This table gathers calculated values of band gaps for 14 crystals that contain magnesium. The calculations used HSE06@PBE and were run in GPAW 26.7.0. Before the calculations, the structures were relaxed using PBEsol. We list the mean atomic mass for reference. It follows from the formula.

| crystal | structure | mean atomic mass (u) | band gap (eV) |
|---|---|---|---|
| CaMg2Bi2 | P-3m1 | 101.3 | 1.17 |
| KMgBi | P4/nmm | 90.8 | 1.07 |
| MgZnHgSe3 | Cm | 87.9 | 1.67 |
| CaMg2BiP | P3m1 | 65.7 | 1.26 |
| Mg3CdSe2S2 | P3m1 | 50.9 | 2.64 |
| MgZnSn2O6 | Cm | 42.3 | 3.34 |
| MgZnS2 | Cm | 38.5 | 3.98 |
| RbMgF3 | cubic perovskite | 33.4 | 9.59 |
| MgZnAlGa3O8 | R3m | 32.4 | 4.96 |
| MgGeN2 | I-42d | 31.2 | 3.91 |
| Mg3ZnGe2O8 | P-3m1 | 29.4 | 4.75 |
| Mg3SiGe2N6 | P31m | 27.5 | 1.86 |
| Mg3ZnSiGeO8 | P3m1 | 26.2 | 5.29 |
| Ca2MgC3N6 | C2/m | 18.7 | 4.92 |

The band gap ranges from 1.07 eV for KMgBi to 9.59 eV for RbMgF3. The mean atomic mass and the band gap broadly move in opposite directions: where the mean atomic mass is higher, the band gap is mostly smaller. Compare MgZnS2 and Mg3SiGe2N6: the mean atomic mass is higher for MgZnS2 (38.5 u against 27.5 u), while the band gap of MgZnS2 is larger (3.98 eV against 1.86 eV).